# Volume per atom, formation energy and density of crystals that contain zirconium: calculated values

For 7 crystals that contain zirconium, I calculated the volume per atom, formation energy and density with revPBE in SIESTA. The results are in the table below. Unlike the other columns, the mean atomic mass is taken from the formula rather than from the calculations.

```
crystal     structure  volume per atom (Å³)  formation energy (eV/atom)  mean atomic mass (u)  density (g/cm³)
ZrHf3O8         I-42m                  11.6                     -3.4261                  62.9            8.990
ZrHfN2          P-3m1                  12.1                     -1.7687                  74.4           10.174
Zr3Hf2N5         Immm                  12.2                     -1.8150                  70.1            9.563
ZrHf2N4        spinel                  13.6                     -1.7101                  72.0            8.768
ZrN          P6_3/mmc                  14.4                     -1.6553                  52.6            6.058
BaCaZr2O6        Amm2                  14.9                     -3.2138                  45.6            5.070
ZrTi2CoSi4         Pm                  15.6                     -0.5517                  44.8            4.774
```

The largest volume per atom belongs to ZrTi2CoSi4 (15.6 Å³), and the smallest volume per atom to ZrHf3O8 (11.6 Å³). The density and the volume per atom tend to move in opposite directions: crystals with a higher density mostly show a smaller volume per atom.

For ZrHfN2 and ZrHf3O8 the tendency is reversed. The density is 10.174 g/cm³ for ZrHfN2 and 8.990 g/cm³ for ZrHf3O8, while the volume per atom is 12.1 Å³ and 11.6 Å³, so that the volume per atom of ZrHfN2 is larger despite its higher density. One might expect ZrHfN2 to be less dense than ZrHf3O8, since its atoms occupy more room. Its atoms are, however, heavier on average (74.4 u against 62.9 u), and this accounts for its higher density. Averaged over the 4 crystals that contain hafnium, the volume per atom is 12.4 Å³. For the remaining crystals it is 15.0 Å³.